**A look at maximum shift of a host atom and defect formation energy in lithium interstitials**

Calculations with MACE-MPA-0, run in MACE, supplied the maximum shift of a host atom and defect formation energy of the 14 lithium interstitials collected in the table below.

| crystal | crystal structure | defect | max. shift of a host atom (Å) | defect formation energy (eV) |
|---|---|---|---|---|
| Ba3AlAs3 | Cmce | Li interstitial, cell of 29 atoms | 0.26 | 0.188 |
| ZnIn2S4 | spinel | Li interstitial, cell of 29 atoms | 0.24 | -0.913 |
| MgZn2O3 | P3m1 | Li interstitial, cell of 49 atoms | 0.17 | 0.004 |
| LiTaO3 | R3c | Li interstitial, cell of 41 atoms | 0.48 | -0.494 |
| Si | Cmcm | Li interstitial, cell of 37 atoms | 0.04 | -0.380 |
| ZrHf2TiO8 | Cmm2 | Li interstitial, cell of 25 atoms | 0.16 | -1.294 |
| AlInS3 | P6_3/mmc | Li interstitial, cell of 31 atoms | 0.14 | -0.787 |
| Al3GaO6 | R3 | Li interstitial, cell of 41 atoms | 0.24 | 0.315 |
| SrTiO3 | cubic perovskite | Li interstitial, cell of 41 atoms | 0.34 | 0.552 |
| CaO | I4/mmm | Li interstitial, +3% biaxial strain in the (001) plane, cell of 33 atoms | 0.24 | 0.771 |
| AlInCu2O4 | R-3m | Li interstitial, cell of 33 atoms | 0.30 | -0.512 |
| BaTiO3 | P4mm | Li interstitial, cell of 31 atoms | 0.40 | 0.203 |
| BN | wurtzite | Li interstitial, +1.5% biaxial strain in the (0001) plane, cell of 37 atoms | 0.09 | 4.734 |
| Si8Ge3Sn | P3m1 | Li interstitial, cell of 37 atoms | 0.08 | 0.026 |

The defect formation energy and the maximum shift of a host atom show no clear connection in this table. A mean maximum shift of a host atom of 0.29 Å for the 8 crystals that contain oxygen stands against 0.14 Å for all the others. The Li interstitial in Si has the smallest maximum shift of a host atom in the table (0.04 Å), and the Li interstitial in LiTaO3 the largest (0.48 Å). The defect energies assume neutral defects and atoms that are exchanged with the pure elements.